The table lists the gap between filled and empty levels and maximum atomic spin moment of 12 point defects in crystals that contain phosphorus, calculated with HSE06 in VASP. The crystal structures were relaxed beforehand with a different method, r2SCAN.

| crystal | crystal structure | defect | gap between filled and empty levels (eV) | max. spin moment of an atom (μB) |
|---|---|---|---|---|
| AlP | zinc blende | P vacancy, cell of 53 atoms | 0.000 | 0.043 |
| Al5GaSb2P4 | Cm | P vacancy (site 2 of 4), cell of 23 atoms | 0.000 | 0.082 |
| Na4Mg4Sb3P | Cm | Na vacancy (site 4 of 4), cell of 47 atoms | 0.000 | 0.082 |
| In3AsP2 | Imm2 | 11.1% Si | 0.000 | 0.095 |
| Al7Sb2P5 | R3m | Pb-doped, cell of 42 atoms | 0.000 | 0.111 |
| LaYP2O8 | I-4m2 | 25% Ge | 0.000 | 0.167 |
| Al5As2P3 | I-4m2 | Al-on-P antisite (site 1 of 2), cell of 50 atoms | 0.780 | 0.171 |
| CuPN2 | I-42d | 5% Ge | 0.837 | 0.208 |
| MgSnAsP | I2_12_12_1 | Ge-doped, cell of 32 atoms | 0.592 | 0.301 |
| PtP2 | Pa-3 | P vacancy, cell of 23 atoms | 0.247 | 0.309 |
| GaP | wurtzite | Ti-doped, cell of 36 atoms | 0.839 | 0.825 |
| InP | zinc blende | Ti-doped, cell of 32 atoms | 0.804 | 0.840 |

In this table, maximum atomic spin moment and gap between filled and empty levels tend to rise together. The P vacancy in PtP2 has a larger maximum atomic spin moment than the Al-on-P antisite in Al5As2P3 (0.309 μB against 0.171 μB), yet its gap between filled and empty levels is smaller: 0.247 eV against 0.780 eV.